# Crystals of space group P3m1 that contain nitrogen, with shear modulus, elastic constant C33, Debye temperature and lattice parameter a

Each of the 6 crystals of space group P3m1 that contain nitrogen in this table has its shear modulus, elastic constant C33, Debye temperature and lattice parameter a given, calculated with optB88-vdW in CP2K.

| crystal | shear modulus (GPa) | C33 (GPa) | elastic Debye temperature (K) | a (Å) |
|---|---|---|---|---|
| ZnSiN2 | 89.9 | 374.7 | 662.83 | 3.072 |
| ZrHfCN | 148.8 | 548.6 | 552.59 | 3.205 |
| InAlN2 | 75.3 | 323.7 | 528.31 | 3.337 |
| Al2PN | 63.9 | 256.4 | 649.76 | 3.489 |
| HgSiPN | 40.2 | 219.5 | 319.70 | 3.629 |
| HgSiBiN | 9.1 | 110.1 | 126.53 | 4.049 |

The lattice parameter a ranges from 3.072 Å for ZnSiN2 up to 4.049 Å for HgSiBiN. Crystals with a higher shear modulus mostly have a smaller lattice parameter a. Compare ZrHfCN and ZnSiN2. The shear modulus of ZrHfCN is higher, 148.8 GPa against 89.9 GPa, but its lattice parameter a is larger: 3.205 Å against 3.072 Å.